We report here the density and bulk modulus of 18 crystals that contain sulfur, each calculated with LDA in SIESTA 5.4.2.

| crystal | structure | density (g/cm³) | bulk modulus (GPa) |
|---|---|---|---|
| K2BaS2 | P-3m1 | 3.1 | 34.9 |
| TiS2 | Pa-3 | 3.6 | 120.5 |
| MgCdS2 | I-42d | 3.6 | 68.3 |
| Ga4TeSeS2 | P3m1 | 4.8 | 37.9 |
| AgGaS2 | I-42d | 4.9 | 77.7 |
| Ga2CS | P3m1 | 4.9 | 98.5 |
| GaCuSeS | Cc | 5.2 | 85.3 |
| ZnCd3Te2S2 | Cmm2 | 5.7 | 64.5 |
| Sn4Te2SeS | Pm | 6.3 | 40.1 |
| Cd2Sn2Se3S | R3m | 6.5 | 70.2 |
| HfS2 | Pa-3 | 6.9 | 126.1 |
| Hf2SeS3 | P3m1 | 6.9 | 46.1 |
| PtSnSe2S2 | P2/m | 7.0 | 47.1 |
| Hg2SeS | P-4m2 | 7.9 | 63.3 |
| Hg3SeS2 | P3m1 | 7.9 | 67.0 |
| HfPtSe3S | Pm | 8.5 | 51.0 |
| PtS2 | CdI2 type | 8.8 | 86.3 |
| Re2SeS3 | P3m1 | 8.9 | 56.7 |

In the present data, bulk modulus and density vary largely independently of each other. Of all entries, HfS2 has the highest bulk modulus (126.1 GPa) and K2BaS2 the lowest (34.9 GPa). The bulk modulus hardly distinguishes MgCdS2 (68.3 GPa) from Hg3SeS2 (67.0 GPa), but the density does, at 3.6 g/cm³ and 7.9 g/cm³. A mean bulk modulus of 56.5 GPa is found for the 10 crystals that contain selenium, and one of 84.6 GPa for all others.